## Calculated maximum atomic spin moments of crystals that contain oxygen

For 12 crystals that contain oxygen, we report the maximum atomic spin moments as obtained from calculations with PBEsol, run in VASP. The calculations start from crystal structures that had previously been relaxed with PBE. The mean atomic mass is included for reference and comes from the formula, not from the calculations.

| crystal | structure | mean atomic mass (u) | max. spin moment of an atom (μB) |
|---|---|---|---|
| MgCu3O4 | P-43m | 35 | 0.5 |
| MgMnSeO | Cm | 44 | 4.1 |
| TiTaO4 | P2_1/c | 49 | 0.6 |
| Li4IrRuO6 | C2 | 35 | 1.6 |
| CoO | NiAs type | 37 | 2.3 |
| FeSbO4 | I-4m2 | 40 | 3.7 |
| Cr3WO8 | Pm | 39 | 2.6 |
| CoNiO3 | R3c | 33 | 0.7 |
| GeFe2O4 | I-42m | 35 | 3.6 |
| NbCu2BiO6 | R-3 | 52 | 0.5 |
| ZrCo2WO8 | Amm2 | 43 | 2.9 |
| TiFeO3 | R3c | 30 | 3.6 |

Splitting the table into the 3 crystals that contain iron and all others gives mean maximum atomic spin moments of 3.6 μB and 1.8 μB, respectively. In this table, the mean atomic mass and the maximum atomic spin moment show no clear relation to each other.